A data brief on crystals of space group I-42d: band gap, formation energy and lattice parameter a

The table below gives the band gap, formation energy and lattice parameter a of 14 crystals of space group I-42d, calculated with LAK in VASP.

| crystal | band gap (eV) | formation energy (eV/atom) | a (Å) |
|---|---|---|---|
| GaAuTe2 | 0.0 | -0.33 | 6.3799 |
| SiGe2Pb | 0.0 | 0.18 | 6.0647 |
| InAuTe2 | 0.0 | -0.38 | 6.5646 |
| CdPbP2 | 0.0 | -0.01 | 6.1245 |
| AlAuTe2 | 0.6 | -0.36 | 6.3747 |
| ZnGeAs2 | 0.7 | -0.26 | 5.7751 |
| SiGe2Sn | 0.7 | 0.07 | 5.9392 |
| CdSnP2 | 1.0 | -0.22 | 6.0278 |
| CdSiAs2 | 1.2 | -0.20 | 6.0211 |
| MgGeAs2 | 1.3 | -0.34 | 5.9980 |
| MgGeP2 | 2.1 | -0.42 | 5.7705 |
| AgBS2 | 2.8 | -0.38 | 5.6163 |
| LiBS2 | 3.2 | -0.97 | 5.3587 |
| MgGeN2 | 3.4 | -0.71 | 4.6907 |

As a rule, the band gap is smaller where the lattice parameter a is larger, though the trend is not strict. One exception is CdSiAs2. Its lattice parameter a of 6.0211 Å is larger than the 5.7751 Å of ZnGeAs2, but its band gap, 1.2 eV, is larger than that of ZnGeAs2, 0.7 eV. AlAuTe2 and SiGe2Pb also run against the tendency: AlAuTe2 has the larger lattice parameter a (6.3747 Å against 6.0647 Å), yet its band gap is larger (0.6 eV against 0.0 eV). Compare ZnGeAs2 (lattice parameter a 5.7751 Å, band gap 0.7 eV) with MgGeP2 (lattice parameter a 5.7705 Å, band gap 2.1 eV): the first property is nearly equal, the second is not.